The table below covers 13 films with (100) faces. For each one it gives the mean nearest-neighbour distance and surface energy as I computed them with PBE in Quantum ESPRESSO.

| crystal | crystal structure | film | mean nearest-neighbour distance (Å) | surface energy (J/m²) |
|---|---|---|---|---|
| VNi2(100) | Immm | 6.3 Å | 2.42 | 2.6 |
| HfTiN(100) | Pmn2_1 | 6.3 Å | 2.04 | 2.4 |
| YAlGaN3(100) | P2_1 | 5.1 Å | 1.92 | 1.5 |
| ZrHfSi4(100) | Pmma | 7.3 Å | 2.53 | 1.5 |
| ZrO2(100) | P4_2/nmc | 12.7 Å | 2.06 | 1.2 |
| MgZnO2(100) | Pmn2_1 | 9.9 Å | 1.95 | 1.1 |
| Sr2MgB2O6(100) | C2/m | 4.0 Å | 1.66 | 0.9 |
| ZrHfO4(100) | I-4m2 | 8.0 Å | 2.00 | 0.9 |
| Al2Ga3P5(100) | I-4m2 | 5.8 Å | 2.36 | 0.9 |
| BaS2(100) | Cmmm | 10.8 Å | 2.47 | 0.9 |
| CrCuF4(100) | Cmmm | 10.1 Å | 1.97 | 0.7 |
| Pb3SeS2(100) | Imm2 | 6.5 Å | 2.96 | 0.5 |
| Bi2SeO2(100) | I4/mmm | 7.9 Å | 2.32 | 0.4 |

The surface energy ranges from 0.4 J/m² for Bi2SeO2(100) up to 2.6 J/m² for VNi2(100). I can't see any clear relation between the mean nearest-neighbour distance and the surface energy in this table. HfTiN(100) and ZrO2(100) are a good example that a similar mean nearest-neighbour distance doesn't mean a similar surface energy. The mean nearest-neighbour distance values are 2.04 Å and 2.06 Å, the surface energy values 2.4 J/m² and 1.2 J/m².